Calculated density of states near the Fermi level and mean nearest-neighbour distance for crystals of three elements

Below you'll find density of states near the Fermi level and mean nearest-neighbour distance of 8 crystals of three elements, as calculated with PBE in VASP 6.6.1.

| crystal | DOS within 0.2 eV of the Fermi level (states/eV per atom) | mean nearest-neighbour distance (Å) |
|---|---|---|
| ScTaN2 (P6_3/mmc) | 0.0 | 2.22 |
| Ga2SbAs3 (Imm2) | 0.2 | 2.56 |
| HfAl2Co3 (P6/mmm) | 0.8 | 2.45 |
| HfMoN2 (P-3m1) | 0.3 | 2.23 |
| Zr2NbGe6 (C222) | 0.3 | 2.74 |
| KCu4As2 (R-3m) | 0.3 | 2.60 |
| Cd4Se3S (Pmmm) | 0.1 | 2.82 |
| Cu4AgPt (Cm) | 0.3 | 2.58 |

The largest mean nearest-neighbour distance in the table belongs to Cd4Se3S at 2.82 Å, and the smallest to ScTaN2 at 2.22 Å. For these crystals, knowing the mean nearest-neighbour distance tells you little about the density of states near the Fermi level.